**Films with (110) faces: ionisation energy, band gap and electron affinity**

We report calculated ionisation energy, band gap and electron affinity for 16 films with (110) faces. Calculations used HSE06@PBE in GPAW. Input structures were relaxed with LDA in a separate step.

```
crystal	crystal structure	film	ionisation energy (eV)	band gap (eV)	electron affinity (eV)
SiO2(110)	C222_1	4.3 Å	9.737	7.466	2.3
In2Si2O7(110)	C2/m	15.4 Å	8.653	4.421	4.2
SrF2(110)	fluorite	10.0 Å	8.218	7.479	0.7
ZrHfO4(110)	I4_1/a	7.1 Å	6.878	5.543	1.3
CdO(110)	–	14 Å, Cd at the surface	6.805	1.018	5.8
GaN(110)	–	8 Å, Ga at the surface	6.586	2.872	3.7
Mg3Cd2O5(110)	–	8 Å, Cd at the surface	6.469	2.364	4.1
Si6PN5O3(110)	–	14 Å, P at the surface	6.420	2.922	3.5
BP(110)	–	8 Å, P at the surface	6.083	1.290	4.8
RbBr(110)	CsCl type	16.8 Å	6.048	4.976	1.1
ZnTe(110)	zinc blende	6.4 Å	5.618	2.096	3.5
CdTe(110)	zinc blende	13.6 Å	5.604	2.017	3.6
Si6SbN5O3(110)	–	14 Å, Sb at the surface	5.342	1.228	4.1
Ga2SbAs(110)	–	9 Å, As at the surface	4.968	1.134	3.8
PbSe(110)	rock salt	13.1 Å	4.813	1.146	3.7
GaSb(110)	zinc blende	8.6 Å	4.774	1.056	3.7
```

The highest ionisation energy is found for SiO2(110), the lowest ionisation energy for GaSb(110). In most cases the band gap is larger where the ionisation energy is higher.

Compared with ZnTe(110), CdO(110) has a higher ionisation energy (6.805 eV against 5.618 eV), while its band gap is smaller (1.018 eV against 2.096 eV). The ionisation energy averages 5.028 eV over the 3 entries that contain antimony and 6.764 eV over all other entries. For BP(110) and RbBr(110), ionisation energy agrees closely (6.083 eV against 6.048 eV), but band gap does not (1.290 eV against 4.976 eV).